The net spin moments per atom shown here were obtained from PBE+U calculations in GPAW for 11 crystals that contain cobalt. All crystals had first been relaxed with PBE, and these structures were then used for the calculations. The column with the mean atomic mass was added from the formulas and was not an output of the calculations.

| crystal | net moment per atom (μB) | mean atomic mass (u) |
|---|---|---|
| FeCoW2O8 (P2) | 0.6 | 50.9 |
| MnCoSO (Cm) | 0.0 | 40.5 |
| ZnCoO2 (R-3m) | 0.8 | 39.1 |
| Fe2CoO4 (spinel) | 1.9 | 33.5 |
| CrFeCoO4 (Imma) | 1.6 | 33.0 |
| CdFeCoSb2P6O24 (R3) | 0.3 | 29.7 |
| MgCoO2 (P3m1) | 0.8 | 28.8 |
| NaCoF3 (Cmcm) | 0.6 | 27.8 |
| Na5CoSO2 (P4/mmm) | 0.2 | 26.4 |
| LiCoO2 (P4/mmm) | 0.9 | 24.5 |
| CoH4Cl2O2 (Immm) | 0.3 | 18.4 |

I looked for a link between mean atomic mass and net spin moment per atom but found none that was clear in these data. The largest net spin moment per atom in the table was found for Fe2CoO4, at 1.9 μB, while the smallest net spin moment per atom was that of MnCoSO, at 0.0 μB.